Density and mean nearest-neighbour distance of crystals that contain hafnium

I ran r2SCAN calculations in the unnamed plane-wave code for 13 crystals that contain hafnium. The table gives their density and mean nearest-neighbour distance. Unlike the other columns, the mean atomic mass is fixed by the formula.

| crystal | density (g/cm³) | mean nearest-neighbour distance (Å) | mean atomic mass (u) |
|---|---|---|---|
| Hf2WMoO10 (Cm) | 6.99 | 1.88 | 56.91 |
| HfTi2SnO8 (I-4) | 6.78 | 1.89 | 43.41 |
| HfO2 (I4_1/amd) | 8.32 | 2.06 | 70.16 |
| Zr2HfSnSe2O6 (Fmm2) | 6.45 | 2.10 | 61.13 |
| Ba3HfTi2O9 (Cmm2) | 6.79 | 2.11 | 55.35 |
| Ca2ZrHfO6 (I4/m) | 5.67 | 2.15 | 44.59 |
| HfNbSnO6 (Imm2) | 8.38 | 2.16 | 54.01 |
| ZrHf2O6 (P-3m1) | 9.25 | 2.19 | 60.47 |
| HfTaNb2N4 (P4mm) | 11.42 | 2.21 | 75.16 |
| Hf6TaC4N3 (R3m) | 13.30 | 2.26 | 95.85 |
| ZrHfS4 (P-4m2) | 5.34 | 2.53 | 66.33 |
| Hf3WSi8 (Amm2) | 8.36 | 2.53 | 78.67 |
| HfSn2 (P6_222) | 10.33 | 3.00 | 138.64 |

Crystals with a larger mean nearest-neighbour distance mostly have a higher mean atomic mass as well. It is a tendency, not a strict rule. Compare HfNbSnO6 with HfO2. HfNbSnO6 has the larger mean nearest-neighbour distance of the two, 2.16 Å against 2.06 Å. Its mean atomic mass is still lower, 54.01 u against 70.16 u. For mean nearest-neighbour distance, HfSn2 is at the top with 3.00 Å. Hf2WMoO10 is at the bottom with 1.88 Å.